### Calculated distance to the site's neighbours, change in volume per atom and density of states near the Fermi level of point defects in crystals that contain silicon

For 13 point defects in crystals that contain silicon, the distance to the site's neighbours, change in volume per atom and density of states near the Fermi level were calculated in the unnamed code with PBEsol, and the table collects the results.

<table>
<tr><th>crystal</th><th>crystal structure</th><th>defect</th><th>mean distance to neighbours (Å)</th><th>change in volume (%)</th><th>DOS within 0.4 eV of the Fermi level (states/eV per atom)</th></tr>
<tr><td>W2MoSi4Ge2</td><td>Cm</td><td>Zn-doped, cell of 27 atoms</td><td>2.6469</td><td>0.47</td><td>0.24</td></tr>
<tr><td>HfNi2Si2</td><td>I4/mmm</td><td>Ta-doped, cell of 45 atoms</td><td>2.9336</td><td>-0.59</td><td>0.54</td></tr>
<tr><td>TiSi2</td><td>Fddd</td><td>12.5% Mg</td><td>2.7623</td><td>1.76</td><td>0.37</td></tr>
<tr><td>SiSn</td><td>Cm</td><td>As-doped, cell of 32 atoms</td><td>2.5346</td><td>-1.35</td><td>0.21</td></tr>
<tr><td>Ta2Si</td><td>I4/mcm</td><td>Hf-doped, cell of 24 atoms</td><td>3.0216</td><td>0.76</td><td>0.58</td></tr>
<tr><td>NiPdSi</td><td>Amm2</td><td>As-doped, cell of 27 atoms</td><td>2.4462</td><td>0.97</td><td>0.23</td></tr>
<tr><td>CoNiSi2</td><td>Pmn2_1</td><td>12.5% Sb, −1.5% biaxial strain in the (100) plane</td><td>2.5377</td><td>4.24</td><td>0.32</td></tr>
<tr><td>Ta2SiGe</td><td>Pmm2</td><td>Sn-doped, cell of 32 atoms</td><td>2.9249</td><td>1.46</td><td>0.40</td></tr>
<tr><td>Co2NiSi6</td><td>P-3m1</td><td>16.7% As</td><td>2.3627</td><td>4.23</td><td>0.28</td></tr>
<tr><td>Si4PbC5</td><td>R3m</td><td>Ge-doped, cell of 40 atoms</td><td>1.9971</td><td>0.68</td><td>0.04</td></tr>
<tr><td>Mo5Si3</td><td>I4/mcm</td><td>Ge-doped, cell of 48 atoms</td><td>2.5834</td><td>0.34</td><td>0.65</td></tr>
<tr><td>TiMo3Si2C2</td><td>P3m1</td><td>16.7% Fe</td><td>1.8895</td><td>-2.93</td><td>0.51</td></tr>
<tr><td>ThSiS</td><td>I4/mmm</td><td>As-doped, cell of 30 atoms</td><td>2.9412</td><td>0.15</td><td>0.24</td></tr>
</table>

The change in volume per atom ranged from -2.93 % for TiMo3Si2C2 with 16.7% Fe to 4.24 % for CoNiSi2 with 12.5% Sb. Across the table, the change in volume per atom gave no clear indication of the density of states near the Fermi level. Across the table, the 4 crystals that contain nickel had a mean change in volume per atom of 2.21 %, and the others one of 0.15 %.